### Results for films that contain phosphorus, density of states near the Fermi level and work function

For 10 films that contain phosphorus I computed the density of states near the Fermi level and work function with revPBE in SIESTA, and the results are collected in the table below. Before these calculations, all structures had been relaxed with PBEsol.

| crystal | crystal structure | film | DOS within 0.2 eV of the Fermi level (states/eV per atom) | work function (eV) |
|---|---|---|---|---|
| Ta2AsP(11-20) | P-6m2 | 5.0 Å | 0.53 | 4.201 |
| WP2(010) | Cmc2_1 | 22.3 Å | 0.27 | 4.729 |
| CsMn2P2(101) | I4/mmm | 10.9 Å | 0.54 | 3.432 |
| WP(11-20) | WC type | 11.2 Å | 0.54 | 4.373 |
| CoWP(001) | Pnma | 10.0 Å | 0.64 | 3.924 |
| SrSnP(100) | P4/nmm | 10.8 Å | 0.35 | 3.101 |
| In5Bi2P3(100) | I-4m2 | 6.6 Å | 0.16 | 4.189 |
| Ta2BP(11-20) | R-3m | 6.7 Å | 0.50 | 4.216 |
| Mn2CoNiP2(010) | P2_1/m | 3.4 Å | 0.66 | 4.243 |
| ZrVP(100) | Pnma | 6.6 Å | 0.76 | 4.085 |

Of all the entries, WP2(010) shows the largest work function (4.729 eV) and SrSnP(100) the smallest (3.101 eV). There is no obvious connection between the work function and the density of states near the Fermi level across these crystals. Despite a very similar work function, 4.189 eV and 4.216 eV, the density of states near the Fermi level of In5Bi2P3(100) (0.16 states/eV per atom) is clearly different from that of Ta2BP(11-20) (0.50 states/eV per atom).